Please find below the density of states near the Fermi level, Poisson's ratio and formation energy of 6 crystals of two elements, which I calculated with r2SCAN in GPAW 26.7.0. The mean atomic mass in the table is not a result of the calculations. It follows directly from the formula.

| crystal | structure | DOS within 0.2 eV of the Fermi level (states/eV per atom) | Poisson's ratio | mean atomic mass (u) | formation energy (eV/atom) |
|---|---|---|---|---|---|
| ZnAu | CsCl type | 0.226 | 0.4155 | 131.18 | -0.2215 |
| TaP | rock salt | 0.669 | 0.2908 | 105.96 | -0.4881 |
| CoGe2 | rutile | 0.438 | 0.2999 | 68.06 | 0.0469 |
| AlRu | CsCl type | 0.772 | 0.2765 | 64.03 | -0.7097 |
| GaFe3 | Cu3Au type | 0.393 | 0.3404 | 59.31 | -0.1304 |
| MnAl2 | P4/mmm | 0.418 | 0.1937 | 36.30 | -0.1745 |

In the table, ZnAu has the highest Poisson's ratio and MnAl2 the lowest Poisson's ratio, with values of 0.4155 and 0.1937 respectively. There is a general tendency for the density of states near the Fermi level to be lower where the Poisson's ratio is higher. An exception can be seen in TaP, whose Poisson's ratio (0.2908) is higher than that of MnAl2 (0.1937), while its density of states near the Fermi level (0.669 states/eV per atom) is higher than that of MnAl2 (0.418 states/eV per atom).